We report the effective electron mass and band gap of 8 crystals of space group P3m1 that contain sulfur. The values were obtained from optB88-vdW calculations in CP2K 2026.2. Structural relaxation was carried out earlier with a separate method, PBE+D3(BJ). The mean atomic mass follows from the formula alone and does not come from the calculations.

```
crystal  electron mass (mₑ)  band gap (eV)  mean atomic mass (u)
Hf2Se3S                0.47           0.39                 104.3
Hf3SeS5                0.58           0.52                  86.1
Mo4Se7S                0.61           0.58                  80.7
In4SeS3                0.11           0.55                  79.3
PtSnS4                 0.55           0.36                  73.7
Sn3SeS5                0.37           0.74                  66.2
Mo4SeS7                0.66           0.59                  57.3
Al4SeS3                0.51           1.36                  35.4
```

- The largest band gap in the table belongs to Al4SeS3, at 1.36 eV, and the smallest band gap to PtSnS4, at 0.36 eV.
- A larger band gap generally goes with a lower mean atomic mass, although not in every case.
- Hf3SeS5 and PtSnS4 run against this tendency. Hf3SeS5 has the larger band gap of the two (0.52 eV against 0.36 eV), yet its mean atomic mass is higher (86.1 u against 73.7 u).